**Computed band gap and electron affinity in a set of films that contain sodium**

The following values of band gap and electron affinity were obtained by calculation for 6 films that contain sodium. All calculations used r2SCAN+rVV10 as implemented in the unnamed code.

```
crystal	crystal structure	film	band gap (eV)	electron affinity (eV)
NaBiO3(11-20)	R-3	8.4 Å	1.3	5.894
NaCoO2(11-20)	R-3m	7.2 Å	0.4	3.260
Na2GaCoO4(010)	C2/m	7.3 Å	0.6	3.185
Na3LiAgBr2Cl3(100)	Imm2	7.9 Å	2.9	2.901
NaGe2N3(110)	Cmc2_1	15.1 Å	2.6	2.243
NaMgF3(001)	Pnma	8.0 Å	6.7	1.706
```

The data indicate that a smaller electron affinity is usually found alongside a larger band gap. Against the tendency, NaBiO3(11-20) shows a larger band gap than NaCoO2(11-20) (1.3 eV against 0.4 eV) together with a larger electron affinity (5.894 eV against 3.260 eV). Of all entries, NaBiO3(11-20) has the largest electron affinity (5.894 eV) and NaMgF3(001) the smallest (1.706 eV). The 3 crystals that contain oxygen have a mean electron affinity of 4.113 eV. The others have a mean of 2.283 eV.